The table lists the band gaps of 12 crystals that contain sulfur, calculated with PBE in SIESTA 5.4.2. The geometries used here come from an earlier relaxation with r2SCAN. The mean atomic mass is given by the composition and needs no calculation.

```
crystal      structure  band gap (eV)  mean atomic mass (u)
Ge8Te3Se2S3       C2/m          0.149                    76
Al4TeSeS2         Fmm2          0.000                    47
BaTeS2         P-42_1m          1.207                    82
CuSbS2            Pnma          0.819                    62
NaCrS2            R-3m          1.129                    35
HfP2S6            Fdd2          2.326                    48
ScNbCS             R3m          0.000                    45
MgCdSn2S4         Cmmm          0.000                    63
TaNb3S8           P2/m          0.000                    60
AgSbS2            C2/c          1.382                    73
TaReTe2S2         Imm2          0.000                   114
Pb5Se4S           Immm          0.464                   138
```

Within this table, the mean atomic mass cannot be read from the band gap. With PBE, calculated band gaps are usually too small compared with measurement.